For 8 crystals with the rock-salt structure we have calculated the densities of states near the Fermi level with RPBE, and the runs were done in PySCF. The results are tabulated below. The crystal structures had been relaxed beforehand with PBEsol. No calculation was needed for the mean atomic mass, which is fixed by the formula.

```
crystal  mean atomic mass (u)  DOS within 0.2 eV of the Fermi level (states/eV per atom)
ScN                        29                                                        0.0
TiN                        31                                                        0.4
FeO                        36                                                        0.6
ZrN                        53                                                        0.3
ZrO                        54                                                        0.5
InP                        73                                                        0.5
LaO                        77                                                        0.4
LuN                        94                                                        0.0
```

In this table there is no clear relation between mean atomic mass and density of states near the Fermi level. Of the crystals listed, 4 contain nitrogen. Their mean density of states near the Fermi level is 0.2 states/eV per atom, whilst the others come to 0.5 states/eV per atom.